**Calculated density of states near the Fermi level and work function of films with (101) faces**

For 7 films with (101) faces, the density of states near the Fermi level and work function were calculated with PBEsol in VASP. The results are given in the following table.

```
crystal	crystal structure	film	DOS within 0.2 eV of the Fermi level (states/eV per atom)	work function (eV)
ZrHfN2(101)	I4_1/amd	8.1 Å	0.50	2.62
Hf2Ge(101)	–	8 Å, Hf at the surface	0.72	3.64
PdPb2(101)	I4/mcm	8.9 Å	0.56	4.03
Ta2Si(101)	–	10 Å, Si at the surface	0.83	4.07
Hf13Ta2Si10(101)	–	8 Å, Ta at the surface	0.72	4.09
FeBi2(101)	I4/mcm	6.5 Å	1.03	4.16
CoMo(101)	P4/mmm	17.0 Å	0.89	5.09
```

A tendency is apparent: where the density of states near the Fermi level is higher, the work function is usually larger as well. This does not hold for Hf2Ge(101) and PdPb2(101). The density of states near the Fermi level is 0.72 states/eV per atom for Hf2Ge(101) and 0.56 states/eV per atom for PdPb2(101), whereas the work function is 3.64 eV for Hf2Ge(101) and 4.03 eV for PdPb2(101), so that the work function of Hf2Ge(101) is smaller. For the 3 crystals in the table that contain hafnium, the mean density of states near the Fermi level amounts to 0.65 states/eV per atom. The remaining crystals average 0.83 states/eV per atom.